The following table holds calculated values of the minimum direct gap and effective electron mass for 8 crystals that contain caesium. The calculations were done with PBE in CP2K. Structural relaxation had been carried out beforehand with r2SCAN. The mean atomic mass is not a result of the calculations but follows directly from the formula.

\begin{tabular}{lrrrr}
\hline
crystal & structure & minimum direct gap (eV) & mean atomic mass (u) & electron mass (mₑ) \\
\hline
Cs2SnCl6 & Fm-3m & 2.655 & 66.4 & 0.6 \\
Cs2InAgF6 & Fm-3m & 2.103 & 60.2 & 0.4 \\
CsAlSiO4 & P6\_3 & 4.875 & 36.0 & 0.4 \\
CsCu2Cl3 & Cmcm & 1.775 & 61.1 & 0.4 \\
Cs2TiCl6 & Fm-3m & 2.276 & 58.5 & 2.9 \\
Cs2PtC2 & P-3m1 & 1.246 & 97.0 & 0.3 \\
CsTlCl3 & Fm-3m & 1.572 & 88.7 & 0.3 \\
CsCu2I3 & Cmcm & 2.045 & 106.8 & 0.3 \\
\hline
\end{tabular}

Where the effective electron mass is larger, the minimum direct gap is mostly larger too. An exception is seen with Cs2TiCl6 and CsAlSiO4: Cs2TiCl6 has the larger effective electron mass (2.9 mₑ against 0.4 mₑ), yet its minimum direct gap (2.276 eV) is smaller than that of CsAlSiO4 (4.875 eV). The minimum direct gap ranges from 1.246 eV for Cs2PtC2 to 4.875 eV for CsAlSiO4.